This step of the workflow collects the maximum shift of a host atom and defect formation energy of 19 sulfur interstitials, each calculated with PET-OMat-S+D3(BJ) using UPET.

| crystal | crystal structure | defect | max. shift of a host atom (Å) | defect formation energy (eV) |
|---|---|---|---|---|
| WSeS | P-6m2 | S interstitial, cell of 37 atoms | 1.56 | 1.53 |
| Mg3CdS4 | Pm-3m | S interstitial, cell of 33 atoms | 0.97 | 1.78 |
| WMo3S8 | Imm2 | S interstitial, cell of 25 atoms | 1.00 | 2.52 |
| TiS2 | Fd-3m | S interstitial, cell of 25 atoms | 1.04 | 1.20 |
| CdHg2S3 | P3m1 | S interstitial, cell of 25 atoms | 1.09 | 1.11 |
| PtSnS4 | P2/m | S interstitial, cell of 25 atoms | 1.36 | 1.93 |
| MgZnCd2S4 | Pm | S interstitial, −1.2% biaxial strain in the (001) plane, cell of 33 atoms | 1.14 | 0.79 |
| GaS | R-3m | S interstitial, +2.4% biaxial strain in the (0001) plane, cell of 53 atoms | 1.08 | 1.31 |
| Zn3Se2S | P3m1 | S interstitial, cell of 25 atoms | 1.02 | 1.82 |
| Li2S | Immm | S interstitial, +3.6% biaxial strain in the (110) plane, cell of 25 atoms | 1.00 | 5.34 |
| ZrHfS4 | P-3m1 | S interstitial, cell of 37 atoms | 1.03 | 1.04 |
| WMoS4 | P-6m2 | S interstitial, −3% biaxial strain in the (0001) plane, cell of 25 atoms | 0.96 | 2.73 |
| W4Se7S | P3m1 | S interstitial, cell of 37 atoms | 1.55 | 1.59 |
| MoS2 | P6_3/mmc | S interstitial, cell of 25 atoms | 0.98 | 2.43 |
| Mg2SeS | P-4m2 | S interstitial, cell of 33 atoms | 1.07 | 0.99 |
| MoSeS | P-3m1 | S interstitial, cell of 37 atoms | 1.51 | 1.37 |
| Al2SeS | P-6m2 | S interstitial, +1.5% biaxial strain in the (0001) plane, cell of 33 atoms | 0.68 | -1.13 |
| Pt2Sn2SeS7 | P3m1 | S interstitial, cell of 37 atoms | 0.63 | 1.02 |
| Mo2SeS3 | P3m1 | S interstitial, cell of 25 atoms | 1.00 | 2.43 |

Looking at the maximum shift of a host atom column, the S interstitial in WSeS comes out on top with 1.56 Å and the S interstitial in Pt2Sn2SeS7 at the bottom with 0.63 Å. Knowing the defect formation energy of a crystal in this set says little about its maximum shift of a host atom.

For the S interstitial in ZrHfS4 the defect formation energy is 1.04 eV, and for the S interstitial in Pt2Sn2SeS7 it is 1.02 eV, which is almost the same. The maximum shift of a host atom, on the other hand, is 1.03 Å for the S interstitial in ZrHfS4 and 0.63 Å for the S interstitial in Pt2Sn2SeS7. The 4 crystals that contain tungsten have a mean maximum shift of a host atom of 1.27 Å, against 1.04 Å for the rest. The defect energies are given for neutral defects, with atoms exchanged with the pure elements.